Below, the densities are listed for 10 crystals that contain hafnium. These values were obtained from calculations with HISS in the unnamed plane-wave code. Unlike the other columns, the mean atomic mass follows from the formula and not from the calculations.

<table>
<tr><th>crystal</th><th>structure</th><th>mean atomic mass (u)</th><th>density (g/cm³)</th></tr>
<tr><td>Hf6Ta</td><td>I4/mmm</td><td>178.84</td><td>13.31</td></tr>
<tr><td>Hf3TaSiC</td><td>Aem2</td><td>126.09</td><td>13.15</td></tr>
<tr><td>Hf3B2</td><td>P4/mbm</td><td>111.42</td><td>12.65</td></tr>
<tr><td>Hf5NbB4</td><td>P4/m</td><td>102.86</td><td>11.97</td></tr>
<tr><td>Hf3AlN</td><td>Cmcm</td><td>115.29</td><td>11.55</td></tr>
<tr><td>HfZnN2</td><td>P3m1</td><td>67.97</td><td>9.43</td></tr>
<tr><td>HfNb5B4</td><td>P4/m</td><td>68.63</td><td>8.93</td></tr>
<tr><td>BaSrHf2O6</td><td>Imm2</td><td>67.79</td><td>8.03</td></tr>
<tr><td>ZrHfTiAlN</td><td>Amm2</td><td>71.71</td><td>7.55</td></tr>
<tr><td>HfGeSe4</td><td>I4_1/a</td><td>94.50</td><td>7.03</td></tr>
</table>

The highest density in the table is found for Hf6Ta (13.31 g/cm³), and the lowest for HfGeSe4 (7.03 g/cm³). Where the mean atomic mass is higher, the density is mostly higher too. This does not hold for HfGeSe4 and HfZnN2. The mean atomic mass of HfGeSe4 is higher (94.50 u against 67.97 u), but its density is lower, at 7.03 g/cm³ against 9.43 g/cm³. That HfGeSe4 is less dense than HfZnN2, despite its heavier atoms, follows from the room they take up: 22.311 Å³ per atom, compared with 11.966 Å³. Density equals mean atomic mass divided by volume per atom, and the difference in volume is the larger effect here.